For 13 crystals of space group C2/m, the Grüneisen parameter, longitudinal speed of sound and linear thermal expansion coefficient at 300 K were calculated with PBEsol using Quantum ESPRESSO 7.5, and the results are collected below. The mean atomic mass needs no calculation, since the formula alone fixes it.

| crystal | Grüneisen parameter at 300 K | longitudinal speed of sound (km/s) | mean atomic mass (u) | linear thermal expansion at 300 K (×10⁻⁶/K) |
|---|---|---|---|---|
| YIn2Cu3O6 | 0.324 | 5.4 | 50 | 2 |
| In2Si2O7 | 0.438 | 7.0 | 36 | 2 |
| TiO2 | 0.789 | 8.7 | 27 | 4 |
| Al2InCu3O6 | 0.934 | 6.7 | 38 | 6 |
| BaMg2SbAs | 1.260 | 4.4 | 77 | 13 |
| ScAlN2 | 1.307 | 9.0 | 25 | 6 |
| NbAs2 | 1.321 | 5.9 | 81 | 7 |
| BaSrCd4As4 | 1.440 | 3.8 | 97 | 14 |
| Na3ScIn2S6 | 1.444 | 5.1 | 45 | 18 |
| NaLi2Co3O6 | 1.486 | 7.4 | 26 | 12 |
| Mg3Sb2 | 1.513 | 4.2 | 63 | 17 |
| Mg3As2 | 1.525 | 5.1 | 45 | 17 |
| Na2LiRh3O6 | 1.819 | 5.9 | 38 | 15 |

The 3 crystals that contain magnesium have a mean linear thermal expansion coefficient at 300 K of 16 ×10⁻⁶/K, the others one of 9 ×10⁻⁶/K. A larger linear thermal expansion coefficient at 300 K tends to come with a larger Grüneisen parameter in this table. Na3ScIn2S6 and Na2LiRh3O6 go against this: Na3ScIn2S6 has a linear thermal expansion coefficient at 300 K of 18 ×10⁻⁶/K and Na2LiRh3O6 one of 15 ×10⁻⁶/K, but the Grüneisen parameter is 1.444 for Na3ScIn2S6 and 1.819 for Na2LiRh3O6, so that of Na3ScIn2S6 is smaller.